### Elastic constant C33, longitudinal speed of sound and maximum zone-centre phonon frequency without LO shift computed for crystals that contain tin

We used MACE with MACE-MPA-0 to calculate the elastic constant C33, longitudinal speed of sound and maximum zone-centre phonon frequency without LO shift of 12 crystals that contain tin, and the table summarizes what came out.

```
crystal      structure  C33 (GPa)  longitudinal speed of sound (km/s)  max. phonon at Γ, no LO shift (cm⁻¹)
Si7SnC8           P3m1        477                                10.1                                856.87
HfSn3Se8          R-3m         56                                 3.0                                190.36
BaSrHfSnO6      P4/mmm        282                                 6.1                                732.93
FeNi6Sn         P4/mmm        260                                 5.8                                258.68
Zn3CdSiSnO8        R3m        204                                 5.6                                721.63
Zr2CoAuSn2         R3m        199                                 4.7                                231.47
In2Ni2SnSb       P-4m2        119                                 3.8                                171.01
LaIn2Sn         P4/mmm         68                                 3.4                                133.88
Ba2Sn3PbO9      P4/mmm        249                                 5.7                                668.25
BaSr2Sn3O9       P-3m1        241                                 6.2                                735.03
LaInRh2Sn         I4mm        110                                 3.1                                202.26
CaSc2SnO6           R3        214                                 7.3                                619.71
```

There is a general tendency for the longitudinal speed of sound to be higher where the elastic constant C33 is higher. FeNi6Sn and CaSc2SnO6 go against this tendency: with an elastic constant C33 of 260 GPa, FeNi6Sn exceeds CaSc2SnO6 (214 GPa) in this respect, yet its longitudinal speed of sound, 5.8 km/s, is lower than that of CaSc2SnO6, 7.3 km/s.

Some of these crystals exist only on paper, and calculations like these do not show which of them can be made.